Calculated work function and density of states near the Fermi level of films with (110) faces

Each of the 13 films with (110) faces below was calculated with r2SCAN in GPAW, and the table gives the resulting work function and density of states near the Fermi level. The crystal structures were relaxed beforehand with PBEsol, a different method from the one used for these values.

| crystal | crystal structure | film | work function (eV) | DOS within 0.2 eV of the Fermi level (states/eV per atom) |
|---|---|---|---|---|
| W(110) | bcc | 17.9 Å | 4.87 | 0.540 |
| AlPd(110) | CsCl type | 12.9 Å | 4.82 | 0.324 |
| CuTe(110) | rock salt | 9.5 Å | 4.71 | 0.446 |
| TaAlRu2(110) | P4/mmm | 4.4 Å | 4.66 | 0.859 |
| AlCu(110) | P4/mmm | 6.0 Å | 4.56 | 0.327 |
| Ta3Co2Mo(110) | Fmm2 | 6.4 Å | 4.44 | 1.083 |
| In6CuAg(110) | C2/m | 3.9 Å | 4.26 | 0.433 |
| ZrRu(110) | – | 11 Å, Ru at the surface | 4.22 | 0.634 |
| ScTaGe4(110) | F222 | 8.8 Å | 4.21 | 0.505 |
| Al(110) | fcc | 9.9 Å | 4.01 | 0.476 |
| ScNbGa2(110) | – | 8 Å, Nb at the surface | 3.78 | 0.612 |
| Li2GaIr(110) | F-43m | 4.2 Å | 3.46 | 0.378 |
| BaHg(110) | CsCl type | 17.3 Å | 2.53 | 0.815 |

Knowing the work function of a crystal in this set says little about its density of states near the Fermi level. Compare CuTe(110) and TaAlRu2(110). Their work functions nearly match (4.71 eV against 4.66 eV), while their densities of states near the Fermi level are clearly apart (0.446 states/eV per atom against 0.859 states/eV per atom). The highest density of states near the Fermi level in the set belongs to Ta3Co2Mo(110) at 1.083 states/eV per atom, the lowest to AlPd(110) at 0.324 states/eV per atom.